### Computed defect formation energy, outward shift of the neighbours and maximum shift of a host atom for a set of silicon vacancies

For 16 silicon vacancies, the defect formation energy, outward shift of the neighbours and maximum shift of a host atom are given in the following table. The values were obtained from calculations with PBE in VASP.

\begin{tabular}{lrrrrr}
\hline
crystal & crystal structure & defect & defect formation energy (eV) & mean outward shift of neighbours (Å) & max. shift of a host atom (Å) \\
\hline
V3Si & Pm-3n & Si vacancy, cell of 31 atoms & 4.897 & 0.03 & 0.04 \\
CoNi3Si8 & Pm-3m & Si vacancy, cell of 23 atoms & 1.388 & 0.03 & 0.09 \\
Si & diamond & Si vacancy, cell of 53 atoms & 3.345 & -0.12 & 0.12 \\
NbW2Si6 & C2/m & Si vacancy (next to 5 Si and 5 W), cell of 26 atoms & 2.843 & -0.02 & 0.12 \\
SiO2 & P4\_2/mnm & Si vacancy, −3.6\% biaxial strain in the (001) plane, cell of 23 atoms & 13.444 & 0.09 & 0.12 \\
Si3GeO8 & Cmmm & Si vacancy (site 2 of 2), cell of 23 atoms & 13.403 & 0.11 & 0.14 \\
WSiGe & Pm & Si vacancy (next to 4 Ge, 1 Si and 5 W), cell of 23 atoms & 1.817 & -0.03 & 0.20 \\
Si3Ge3N8 & P-6 & Si vacancy, cell of 27 atoms & 11.162 & 0.12 & 0.25 \\
Si4Ge3Sn & R3m & Si vacancy (site 3 of 4), cell of 31 atoms & 1.093 & -0.29 & 0.33 \\
Si11Ge & Pmm2 & Si vacancy (site 3 of 7), cell of 23 atoms & 3.463 & -0.21 & 0.33 \\
Si4GePb & P3m1 & Si vacancy (site 1 of 4), cell of 23 atoms & 2.021 & -0.28 & 0.38 \\
Si2GeSn & P-4m2 & Si vacancy, +2.4\% biaxial strain in the (001) plane, cell of 31 atoms & 1.762 & -0.22 & 0.38 \\
Si2Sn & Imm2 & Si vacancy (next to 1 Si and 3 Sn), cell of 29 atoms & 2.014 & -0.26 & 0.44 \\
Si3P4 & I-43d & Si vacancy, cell of 27 atoms & 0.645 & -0.49 & 1.14 \\
Si14GeSn & Amm2 & Si vacancy (site 1 of 7), cell of 31 atoms & 2.477 & -0.35 & 1.25 \\
Si7Sn & Pm & Si vacancy (site 5 of 14), cell of 31 atoms & 1.999 & -0.49 & 2.28 \\
\hline
\end{tabular}

As a rule, crystals with a higher defect formation energy are seen to have a larger outward shift of the neighbours as well, although there are exceptions. The trend does not hold everywhere. Compared with the Si vacancy in CoNi3Si8, the Si vacancy in Si14GeSn has a higher defect formation energy (2.477 eV against 1.388 eV), but its outward shift of the neighbours is smaller (-0.35 Å against 0.03 Å). Another exception is seen when the Si vacancy in Si4GePb is compared with the Si vacancy in WSiGe. Although the defect formation energy of the Si vacancy in Si4GePb is higher (2.021 eV versus 1.817 eV), the outward shift of the neighbours of the Si vacancy in Si4GePb is smaller, with -0.28 Å against -0.03 Å. The lowest defect formation energy in this set, 0.645 eV, belongs to the Si vacancy in Si3P4, and the highest defect formation energy, 13.444 eV, belongs to the Si vacancy in SiO2. Neutral defects are assumed, and the defect energies are calculated for atoms exchanged with the pure elements.